## Calculated formation energy, volume per atom and density across crystals that contain tellurium

For 12 crystals that contain tellurium, the table gives the formation energy, volume per atom and density that UPET yields at the PET-OMat-S+D3(BJ) level.

| crystal | structure | formation energy (eV/atom) | volume per atom (Å³) | density (g/cm³) |
|---|---|---|---|---|
| Zn5Te3S2 | R3m | -0.5126 | 24.612 | 5.22 |
| Ga3Te2Se | Cm | -0.3776 | 28.237 | 5.33 |
| In4Cu4TeSe3S4 | P1 | -0.3966 | 23.096 | 5.42 |
| Ga3InTe4 | P3m1 | -0.2943 | 31.070 | 5.57 |
| Cd2TeSe | I-42d | -0.4466 | 31.576 | 5.67 |
| Sb4Te3S3 | Cm | -0.2034 | 27.744 | 5.78 |
| CdPbTe2 | R3m | -0.1398 | 37.586 | 6.35 |
| Cu2HgSiTe4 | Ama2 | -0.0122 | 27.507 | 6.54 |
| HgCdTe2 | P-4m2 | -0.2139 | 34.965 | 6.75 |
| Bi4AsTeSe3Br | Cm | -0.2841 | 29.808 | 7.55 |
| Bi3Te2Se | P-3m1 | -0.2180 | 32.244 | 8.25 |
| Ag2Te | P2_1/c | -0.0383 | 22.005 | 8.64 |

At -0.0122 eV/atom, the formation energy of Cu2HgSiTe4 exceeds that of every other crystal here, and at -0.5126 eV/atom, the formation energy of Zn5Te3S2 falls below all the rest. Where the formation energy is higher, the density is usually higher too. One exception involves Sb4Te3S3 and Bi4AsTeSe3Br. The formation energy of Sb4Te3S3 is higher (-0.2034 eV/atom against -0.2841 eV/atom), but its density is lower (5.78 g/cm³ against 7.55 g/cm³). A similar exception appears for CdPbTe2 and Bi3Te2Se: the formation energy of CdPbTe2 is higher than that of Bi3Te2Se (-0.1398 eV/atom against -0.2180 eV/atom), but the density of CdPbTe2 is lower (6.35 g/cm³ against 8.25 g/cm³).